## Data for crystals of space group Pmmm: density, volume per atom and formation energy

The 11 crystals of space group Pmmm below are listed with their density, volume per atom and formation energy, computed by PET-OMAD-S in UPET 0.3.1. The mean atomic mass is fixed by the formula and does not depend on the calculations.

<table>
<tr><th>crystal</th><th>density (g/cm³)</th><th>volume per atom (Å³)</th><th>mean atomic mass (u)</th><th>formation energy (eV/atom)</th></tr>
<tr><td>HfTiSiGe</td><td>8.3</td><td>16.381</td><td>81.77</td><td>-0.53</td></tr>
<tr><td>Ta4Si3Ge</td><td>11.7</td><td>15.662</td><td>110.09</td><td>-0.25</td></tr>
<tr><td>ZrNb7N8</td><td>8.3</td><td>10.634</td><td>53.35</td><td>-1.28</td></tr>
<tr><td>Hf2TiTaSi4</td><td>9.0</td><td>16.027</td><td>87.27</td><td>-0.48</td></tr>
<tr><td>TaW2Mo</td><td>16.7</td><td>16.003</td><td>161.15</td><td>-0.09</td></tr>
<tr><td>Ti2CdPb</td><td>9.1</td><td>18.953</td><td>103.84</td><td>0.00</td></tr>
<tr><td>YNbB4</td><td>6.1</td><td>10.265</td><td>37.51</td><td>-0.76</td></tr>
<tr><td>ZrTi7Si8</td><td>4.6</td><td>14.535</td><td>40.69</td><td>-0.61</td></tr>
<tr><td>Nb3Al5</td><td>5.3</td><td>16.056</td><td>51.70</td><td>-0.33</td></tr>
<tr><td>Ta2SiGe</td><td>12.0</td><td>15.948</td><td>115.65</td><td>-0.20</td></tr>
<tr><td>CsGeI2Cl</td><td>4.6</td><td>36.014</td><td>98.96</td><td>-1.07</td></tr>
</table>

Crystals with a higher density tend to have a higher mean atomic mass. The trend does not hold for ZrNb7N8 relative to CsGeI2Cl: density 8.3 g/cm³ against 4.6 g/cm³, mean atomic mass 53.35 u against 98.96 u. The crystal with the higher density thus has the lower mean atomic mass. Density is the mean atomic mass divided by the volume per atom. For CsGeI2Cl the volume per atom is 36.014 Å³, for ZrNb7N8 it is 10.634 Å³. This difference outweighs the heavier atoms of CsGeI2Cl, so CsGeI2Cl is the less dense crystal.